For 12 crystals of two elements, the density and volume per atom were calculated with PET-MAD-S 1.6, using UPET. The results are given in the following table. Mean atomic masses follow from the formulas alone and are not part of the computed results.

```
crystal    structure  mean atomic mass (u)  density (g/cm³)  volume per atom (Å³)
ScB12          Fm-3m                 13.44            2.865                  7.79
Ta5N6       P6_3/mcm                 89.89           13.474                 11.08
Mg2C3           Pnnm                 16.93            2.227                 12.62
ZnPd3       P6_3/mmc                 96.16           11.018                 14.49
Ru2Mo    cubic Laves                 99.36           11.163                 14.78
Pd2Ge          P-62m                 95.16           10.498                 15.05
W2Mo            Cmme                154.54           16.132                 15.91
ZrZn3       P6_3/mmc                 71.84            7.487                 15.93
Al3Pb     Cu3Au type                 72.04            5.946                 20.12
Si4Ge          I-4m2                 36.99            2.976                 20.64
SiGe3             Cm                 61.49            4.612                 22.14
InAs            Immm                 94.87            6.853                 22.99
```

Within this set, the density gives no clear indication of the volume per atom. Density depends on two quantities only, the mean atomic mass and the volume per atom. Their ratio, in u/Å³, times 1.6605 gives g/cm³.